For 9 crystals of four elements, I calculated the formation energy and minimum optical phonon frequency with r2SCAN, using the unnamed plane-wave code. The values are collected below.

| crystal | structure | formation energy (eV/atom) | min. optical phonon at Γ (cm⁻¹) |
|---|---|---|---|
| GaBPN | P3m1 | -0.503 | 165.45 |
| ZrNbCN | I4_1md | -1.241 | 152.45 |
| NaScZn4P4 | P2/m | -0.656 | 83.57 |
| Sc2GaIn2N5 | R-3m | -0.844 | 77.32 |
| Cu3AsSe3S | R3m | -0.209 | 64.46 |
| SrGe2PbO6 | P4/mmm | -1.956 | 59.78 |
| AlInCu2O4 | P-3m1 | -1.699 | 52.73 |
| Al3Ga2InP6 | P3m1 | -0.585 | 46.78 |
| Cd5Te2SeS2 | R3m | -0.667 | 21.00 |

Comparing the formation energy with the minimum optical phonon frequency across the table, no consistent relation emerges.